### Crystals of three elements: shear modulus and maximum zone-centre phonon frequency without LO shift

Calculations with PET-MAD-S 1.6 in UPET gave the shear modulus and maximum zone-centre phonon frequency without LO shift of the 13 crystals of three elements listed here.

\begin{tabular}{lrr}
\hline
crystal & shear modulus (GPa) & max. phonon at Γ, no LO shift (cm⁻¹) \\
\hline
K6HgTe4 (P6\_3mc) & 6.8 & 144.95 \\
CsTlF2 (P4/mmm) & 11.9 & 200.64 \\
PtWMo2 (Amm2) & 90.0 & 214.94 \\
Zn4Te3Se (R3m) & 25.1 & 217.42 \\
Cd2PI (P3m1) & 9.1 & 305.51 \\
Ta2NbSi6 (C2/m) & 135.7 & 343.61 \\
Bi2SeO2 (I4/mmm) & 29.0 & 426.27 \\
W3Si5Ge (Cm) & 167.2 & 430.25 \\
Ti3NbSi8 (Cm) & 100.7 & 462.91 \\
Mg4Bi2O9 (P-3c1) & 78.0 & 650.91 \\
GaBP2 (P-4m2) & 85.1 & 687.43 \\
AlWN2 (R-3m) & 238.2 & 796.68 \\
SiGe5N8 (F-43m) & 185.7 & 879.13 \\
\hline
\end{tabular}

- As a tendency, the shear modulus was higher for crystals with a higher maximum zone-centre phonon frequency without LO shift.
- Against this tendency, the shear modulus of Mg4Bi2O9 (78.0 GPa) was lower than that of Ta2NbSi6 (135.7 GPa), even though its maximum zone-centre phonon frequency without LO shift was higher (650.91 cm⁻¹ against 343.61 cm⁻¹).
- Bi2SeO2 also departed from the tendency when compared with PtWMo2. Its maximum zone-centre phonon frequency without LO shift was higher (426.27 cm⁻¹ against 214.94 cm⁻¹), but its shear modulus was lower (29.0 GPa against 90.0 GPa).
- A similar maximum zone-centre phonon frequency without LO shift did not mean a similar shear modulus: Bi2SeO2 and W3Si5Ge had 426.27 cm⁻¹ and 430.25 cm⁻¹, yet 29.0 GPa and 167.2 GPa.